Work function, mean nearest-neighbour distance and density of states near the Fermi level of films with (100) faces

Below are 15 films with (100) faces with their work function, mean nearest-neighbour distance and density of states near the Fermi level. All values were calculated with r2SCAN using the unnamed code.

| crystal | crystal structure | film | work function (eV) | mean nearest-neighbour distance (Å) | DOS within 0.2 eV of the Fermi level (states/eV per atom) |
|---|---|---|---|---|---|
| TiNbO4(100) | I-4m2 | 5.9 Å | 3.6 | 1.898 | 0.178 |
| TaMoO4(100) | Cmmm | 3.5 Å | 6.2 | 1.953 | 0.688 |
| Sr2FeCuSO3(100) | P4/nmm | 3.8 Å | 3.4 | 2.122 | 0.240 |
| FeCo(100) | – | 8 Å, Fe at the surface | 3.8 | 2.395 | 0.512 |
| ThCoSi3(100) | I4mm | 6.2 Å | 3.9 | 2.396 | 0.548 |
| CuIr3Si2(100) | – | 8 Å, Cu at the surface | 4.9 | 2.407 | 0.560 |
| LaCo2Ge2(100) | I4/mmm | 8.0 Å | 4.1 | 2.428 | 0.619 |
| Al2Cu(100) | I4/mcm | 6.1 Å | 4.7 | 2.486 | 0.413 |
| Ta2Ni3(100) | P4/nmm | 7.8 Å | 4.1 | 2.494 | 0.896 |
| Al3CoRu2(100) | Cmmm | 6.2 Å | 4.8 | 2.512 | 0.773 |
| Y2Ni2Ge(100) | – | 8 Å, Ni at the surface | 3.5 | 2.551 | 0.670 |
| Hf2Ti2Si6GeSn(100) | – | 9 Å, Sn at the surface | 4.1 | 2.562 | 0.486 |
| Ta5W7Mo2(100) | – | 11 Å, Mo at the surface | 4.0 | 2.682 | 1.252 |
| TaPd8(100) | I4/mmm | 12.4 Å | 4.7 | 2.695 | 0.791 |
| TaW(100) | – | 11 Å, Ta at the surface | 4.0 | 2.701 | 1.026 |

Of all entries, TaW(100) has the largest mean nearest-neighbour distance, at 2.701 Å, and TiNbO4(100) the smallest, at 1.898 Å. Where the mean nearest-neighbour distance is larger, the density of states near the Fermi level is mostly higher too. Al2Cu(100) and TaMoO4(100) do not fit. The mean nearest-neighbour distance is larger for Al2Cu(100) (2.486 Å against 1.953 Å), while the density of states near the Fermi level of Al2Cu(100) is lower (0.413 states/eV per atom against 0.688 states/eV per atom). One more exception: for Hf2Ti2Si6GeSn(100) the mean nearest-neighbour distance is larger than for LaCo2Ge2(100), 2.562 Å compared with 2.428 Å, but the density of states near the Fermi level is lower, 0.486 states/eV per atom compared with 0.619 states/eV per atom. The mean nearest-neighbour distance hardly separates Al2Cu(100) (2.486 Å) from Ta2Ni3(100) (2.494 Å). Their density of states near the Fermi level does: 0.413 states/eV per atom against 0.896 states/eV per atom.